Calculated values: electron affinity and minimum direct gap of films that contain aluminium

This table covers 14 films that contain aluminium. For each it gives electron affinity and minimum direct gap, as calculated with r2SCAN using VASP.

```
crystal          crystal structure                    film  electron affinity (eV)  minimum direct gap (eV)
InAlN2(001)                      –  8 Å, In at the surface                   1.465                      1.8
Al2SbAs(11-20)                P3m1                   6.3 Å                   4.462                      1.2
AlGeP(11-20)                  P3m1                   9.8 Å                   4.667                      0.7
Al3Sb2As(010)                 Imm2                   6.4 Å                   4.956                      0.5
Al2GaAs3(010)                 Imm2                   6.1 Å                   4.797                      1.0
Al3AsP2(010)                  Imm2                  17.6 Å                   4.388                      1.9
AlInAsP(100)                Pmn2_1                  10.2 Å                   4.163                      1.4
Al3SbPN(010)                    Cm                   7.3 Å                   3.774                      1.4
AlGaIn2P4(010)                  Cm                   6.0 Å                   4.735                      0.9
Al2GaAsP2(010)                Imm2                   5.9 Å                   5.004                      0.9
ScAlN2(11-20)                 P3m1                   8.3 Å                   1.852                      2.6
AlGaSbAs(11-20)                R3m                   8.3 Å                   4.019                      1.4
Al2SbP(11-20)                 P3m1                   6.1 Å                   4.506                      1.2
GaAlN2(11-20)                  R3m                   6.3 Å                   3.480                      2.6
```

Of these crystals, 4 contain nitrogen. Their mean minimum direct gap is 2.1 eV, against 1.1 eV for the others. Crystals with a larger electron affinity mostly have a smaller minimum direct gap. This does not hold for Al3AsP2(010) and Al3SbPN(010). Al3AsP2(010) has the larger electron affinity of the two, 4.388 eV against 3.774 eV. Its minimum direct gap of 1.9 eV is larger than the 1.4 eV of Al3SbPN(010). Al2GaAs3(010) against AlGeP(11-20) is a further exception. For Al2GaAs3(010) the electron affinity is 4.797 eV, for AlGeP(11-20) it is 4.667 eV, so Al2GaAs3(010) has the larger electron affinity. The minimum direct gap of Al2GaAs3(010) is 1.0 eV, which is larger than 0.7 eV.